Ionisation energy, band gap, surface energy and mean nearest-neighbour distance across films with (010) faces

For 8 films with (010) faces, the ionisation energy, band gap, surface energy and mean nearest-neighbour distance were calculated with PBE. The calculations were run in the unnamed plane-wave code, and the results are collected in the table below.

```
crystal          crystal structure    film  ionisation energy (eV)  band gap (eV)  surface energy (J/m²)  mean nearest-neighbour distance (Å)
BiSeCl(010)                   Pnma   8.3 Å                    5.91           2.06                   0.25                                2.663
Al3InSb2P2(010)                 Cm   4.2 Å                    5.39           1.73                   0.46                                2.428
Cd5Te4Se(010)                  R3m   6.9 Å                    5.36           1.43                   0.22                                2.762
LiLa2RuO6(010)              P2_1/c   5.8 Å                    4.82           0.64                   1.03                                1.994
CoAuSe2C2(010)                  Pc   5.6 Å                    4.56           0.15                   0.07                                1.940
ScAlGaN3(010)                 C2/c   9.3 Å                    4.16           1.48                   1.69                                2.039
HfO2(010)                   P2_1/c   7.8 Å                    3.79           1.87                   2.38                                2.020
TaNO(010)                   P2_1/c  10.1 Å                    3.25           0.66                   2.95                                1.991
```

The band gap ranges from 0.15 eV for CoAuSe2C2(010) to 2.06 eV for BiSeCl(010). The table shows a tendency for the band gap to grow as the mean nearest-neighbour distance grows.

The tendency does not hold for Cd5Te4Se(010) and HfO2(010). Of the two, Cd5Te4Se(010) has the larger mean nearest-neighbour distance, at 2.762 Å compared with 2.020 Å. Its band gap, however, is smaller: 1.43 eV compared with 1.87 eV. With mean nearest-neighbour distances of 1.994 Å and 2.020 Å, LiLa2RuO6(010) and HfO2(010) are close in mean nearest-neighbour distance. In band gap they are far apart, at 0.64 eV and 1.87 eV.